Calculated defect formation energy, maximum shift of a host atom, gap between filled and empty levels and outward shift of the neighbours for point defects in crystals that contain molybdenum

Calculations with PBE+D3(BJ) in VASP gave the defect formation energy, maximum shift of a host atom, gap between filled and empty levels and outward shift of the neighbours for 14 point defects in crystals that contain molybdenum, which are tabulated below.

```
crystal	crystal structure	defect	defect formation energy (eV)	max. shift of a host atom (Å)	gap between filled and empty levels (eV)	mean outward shift of neighbours (Å)
WMoTe4	P-6m2	Te-on-W antisite, cell of 24 atoms	2.70	0.572	0.00	0.2
WMo3Se2S6	P3m1	Se-on-S antisite (site 4 of 6), cell of 36 atoms	0.59	0.044	0.41	0.0
Mo2Se3S	P3m1	Se-on-S antisite, cell of 24 atoms	0.45	0.028	0.68	0.0
Mo4Se3S5	Pm	Se-on-S antisite (site 1 of 5), cell of 24 atoms	0.49	0.028	0.64	0.0
W3MoS8	Pmm2	S-on-W antisite (site 1 of 3), cell of 24 atoms	5.73	0.061	0.00	0.0
W2Mo2Se5S3	P3m1	W-on-Mo antisite (next to 3 S and 3 Se), cell of 36 atoms	0.26	0.006	0.59	0.0
W3MoSe6S2	P3m1	Mo-on-W antisite (site 3 of 3), cell of 36 atoms	-0.30	0.005	0.61	0.0
W3MoTe4Se4	Cm	W vacancy (next to 5 Se and 1 Te), cell of 23 atoms	4.09	0.497	0.00	0.0
WMoTe2S2	P-6m2	S vacancy, cell of 23 atoms	4.01	0.039	0.00	0.0
WMo3S8	Pmm2	S vacancy (site 3 of 4), cell of 23 atoms	3.36	0.041	0.28	0.0
WMo3Te2Se3S3	Pm	Se vacancy (site 3 of 3), cell of 23 atoms	3.20	0.046	0.00	0.0
WMoSeS3	P3m1	S vacancy (site 1 of 3), cell of 23 atoms	3.52	0.060	0.58	0.0
Mo4TeSe7	Pm	Mo vacancy (site 2 of 4), cell of 23 atoms	4.64	0.370	0.00	-0.1
WMoSe2S2	P3m1	W vacancy (next to 6 Se), cell of 35 atoms	4.84	0.114	0.00	-0.1
```

Across the table, the maximum shift of a host atom mostly decreased where the gap between filled and empty levels increased. The comparison of the S vacancy in WMoSeS3 with the S vacancy in WMoTe2S2 ran counter to this: a gap between filled and empty levels of 0.58 eV against 0.00 eV came with a maximum shift of a host atom of 0.060 Å against 0.039 Å, so the maximum shift of a host atom of the S vacancy in WMoSeS3 was larger. A mean maximum shift of a host atom of 0.043 Å was found for the 11 crystals that contain sulfur, and one of 0.480 Å for the rest.